The table lists ionisation energy, band gap and electron affinity for 7 films that contain aluminium. All values were calculated with LAK in VASP 6.6.1. Structures were taken from an earlier relaxation with HSE06.

| crystal | crystal structure | film | ionisation energy (eV) | band gap (eV) | electron affinity (eV) |
|---|---|---|---|---|---|
| SrAlGaS4(101) | P4/nbm | 9.2 Å | 6.34 | 3.13 | 3.212 |
| Al4GaAsP4(010) | Cm | 7.8 Å | 6.00 | 1.94 | 4.060 |
| ZnAlAsSe(11-20) | R3m | 8.0 Å | 5.92 | 2.46 | 3.462 |
| AlCdAsSe(11-20) | R3m | 6.2 Å | 5.61 | 1.46 | 4.148 |
| ZnAlSbTe(11-20) | R3m | 4.3 Å | 5.41 | 2.13 | 3.282 |
| AlBN2(11-20) | R3m | 8.5 Å | 5.24 | 3.00 | 2.233 |
| Al2BAs3(010) | Imm2 | 11.4 Å | 4.88 | 1.01 | 3.875 |

The largest electron affinity is found for AlCdAsSe(11-20), with 4.148 eV. The smallest is found for AlBN2(11-20), with 2.233 eV. The band gap and the electron affinity tend to move in opposite directions in this table. Compare SrAlGaS4(101) with AlBN2(11-20). The band gap is 3.13 eV for SrAlGaS4(101) and 3.00 eV for AlBN2(11-20). The electron affinity is 3.212 eV for SrAlGaS4(101) and 2.233 eV for AlBN2(11-20), so SrAlGaS4(101) has the larger electron affinity despite its larger band gap.